This table contains the density and volume per atom of 12 crystals of four elements. All values were obtained from calculations with PBE+U in the unnamed code.

```
crystal	density (g/cm³)	volume per atom (Å³)
Li3InCo2O6 (C2/m)	5.2	9.30
Sr2TiCrO6 (P4/mmm)	5.2	11.93
BaSrTi2O6 (R3m)	5.4	12.78
Sr2TiTaO6 (P4/mmm)	6.4	12.93
Sr2TiSnO6 (P4/mmm)	5.6	13.08
ZrTiPb2O6 (I4/m)	8.0	13.48
Ba2HfTiO6 (P4/mmm)	7.1	14.02
Sr2ZrSnO6 (P4/mmm)	5.6	14.19
Ba2ZrTiO6 (Pmm2)	5.9	14.27
Ba2HfNbO6 (P4/mmm)	7.4	14.45
Ba2ZrHfO6 (P4/mmm)	7.1	15.00
La2ZrPbO6 (R-3)	6.6	16.79
```

In most cases, a higher density is accompanied by a larger volume per atom. The tendency does not hold for ZrTiPb2O6 and La2ZrPbO6. The density is 8.0 g/cm³ for ZrTiPb2O6 and 6.6 g/cm³ for La2ZrPbO6, but the volume per atom of ZrTiPb2O6, 13.48 Å³, is smaller than the 16.79 Å³ of La2ZrPbO6.

The same irregularity appears for Sr2TiTaO6 relative to Sr2ZrSnO6. Here Sr2TiTaO6 has the higher density of the two, with 6.4 g/cm³ against 5.6 g/cm³, and yet its volume per atom is smaller, amounting to 12.93 Å³ as against 14.19 Å³ for Sr2ZrSnO6. Density may be expressed as the ratio of the mean atomic mass to the volume per atom. When these quantities are given in u and Å³ respectively, the factor 1.6605 converts the result to g/cm³.